The following table gives calculated values of density, band gap and effective hole mass for 11 crystals that contain gallium. All calculations used rSCAN and were run in GPAW.

```
crystal,structure,density (g/cm³),band gap (eV),hole mass (mₑ)
YAl2GaN4,P3m1,4.48,2.7,0.806
LuGaO3,cubic perovskite,8.83,3.5,0.797
ScAl2GaN4,P3m1,4.00,3.4,0.752
AlGa3P4,P3m1,3.64,1.8,0.308
AlGaAsP,Pmm2,3.88,1.6,0.253
Al2Ga2AsP3,Pm,3.56,1.6,0.248
Al5GaAs6,Pmm2,3.95,1.8,0.241
AlGa2As2P,I-4m2,4.35,1.8,0.202
Ga3AsP2,P3m1,4.50,1.6,0.189
ZnGa2SiAs4,I-42m,4.98,1.2,0.183
AlGa2As3,I-4m2,4.73,1.4,0.167
```

The effective hole mass ranges from 0.167 mₑ for AlGa2As3 to 0.806 mₑ for YAl2GaN4. A larger effective hole mass mostly goes with a larger band gap in this table.

Compare AlGaAsP and AlGa2As2P: the effective hole mass is 0.253 mₑ for AlGaAsP and 0.202 mₑ for AlGa2As2P, so AlGaAsP has the larger effective hole mass. Its band gap, however, is smaller: 1.6 eV against 1.8 eV. Of the crystals in the table, 7 contain arsenic. Their mean effective hole mass is 0.212 mₑ, against 0.666 mₑ for the others.